# Ionisation energy, band gap and electron affinity across films with (100) faces

The table below lists ionisation energy, band gap and electron affinity for 10 films with (100) faces. All values were calculated with HSE06 in VASP. Before these calculations, the structures were relaxed with PBEsol.

| crystal | crystal structure | film | ionisation energy (eV) | band gap (eV) | electron affinity (eV) |
|---|---|---|---|---|---|
| GeO2(100) | P4_12_12 | 9.9 Å | 9.672 | 4.97 | 4.70 |
| HfTiO4(100) | Pmma | 7.8 Å | 7.825 | 3.94 | 3.88 |
| Ga3Sb2As(100) | I-4m2 | 4.2 Å | 5.208 | 1.46 | 3.75 |
| In3SbP2(100) | I-4m2 | 8.6 Å | 5.082 | 1.39 | 3.69 |
| Pb2SeS(100) | Pmn2_1 | 6.4 Å | 4.734 | 1.06 | 3.67 |
| PbSnS2(100) | C2/m | 20.6 Å | 4.471 | 0.90 | 3.57 |
| ZrTiO4(100) | I-4m2 | 5.8 Å | 7.663 | 4.23 | 3.43 |
| Cd3Te2Se(100) | I-4m2 | 4.5 Å | 5.866 | 2.62 | 3.25 |
| BaAl2Te4(100) | I422 | 4.2 Å | 5.808 | 2.92 | 2.89 |
| Ca4P2O(100) | I4/mmm | 4.5 Å | 3.349 | 1.55 | 1.80 |

The ionisation energy ranges from 3.349 eV for Ca4P2O(100) to 9.672 eV for GeO2(100). Crystals with a higher ionisation energy mostly have a larger band gap as well. It is a tendency, not a strict rule. Against this, In3SbP2(100) has a higher ionisation energy than Ca4P2O(100) (5.082 eV against 3.349 eV). Its band gap, 1.39 eV, is smaller than that of Ca4P2O(100), 1.55 eV. 4 crystals in the table contain oxygen. Their mean ionisation energy is 7.127 eV, against 5.195 eV for the others.